# Table of density of states near the Fermi level and work function for a set of films with (110) faces

Using VASP with r2SCAN, we computed the density of states near the Fermi level and work function for a set of 14 films with (110) faces, listed in the table that follows. Before these calculations, all structures had been relaxed with PBEsol.

```
crystal          crystal structure                     film  DOS within 0.2 eV of the Fermi level (states/eV per atom)  work function (eV)
CaLaMg2Ag4(110)                  –  10 Å, Ca at the surface                                                      0.552                2.81
ScS(110)                 rock salt                   14.6 Å                                                      0.553                2.96
CaLaCd2(110)                     –  11 Å, Ca at the surface                                                      0.613                3.20
Ti(110)                        fcc                   18.6 Å                                                      1.396                3.28
LiAl(110)                    Fd-3m                    6.7 Å                                                      0.239                4.13
TiVSi4(110)                   F222                    8.1 Å                                                      0.583                4.14
CdSnSe2(110)                P4/mmm                   11.6 Å                                                      0.164                4.22
ZrSi(110)                NiAs type                    9.6 Å                                                      0.321                4.40
Al2CuRu(110)                  Cmme                    6.4 Å                                                      0.462                4.74
V(110)                         bcc                    4.2 Å                                                      1.610                4.77
NiSi2(110)                fluorite                    9.5 Å                                                      0.287                4.82
NiSi(110)                     Pmmn                    6.6 Å                                                      0.297                4.87
W(110)                         bcc                    8.9 Å                                                      0.654                4.93
MnCoB4(110)                   Pmm2                    7.1 Å                                                      0.369                5.19
```

Sorting by density of states near the Fermi level leaves the work function without a clear pattern. V(110) stands out with the highest density of states near the Fermi level in the table (1.610 states/eV per atom), and CdSnSe2(110) has the lowest density of states near the Fermi level (0.164 states/eV per atom).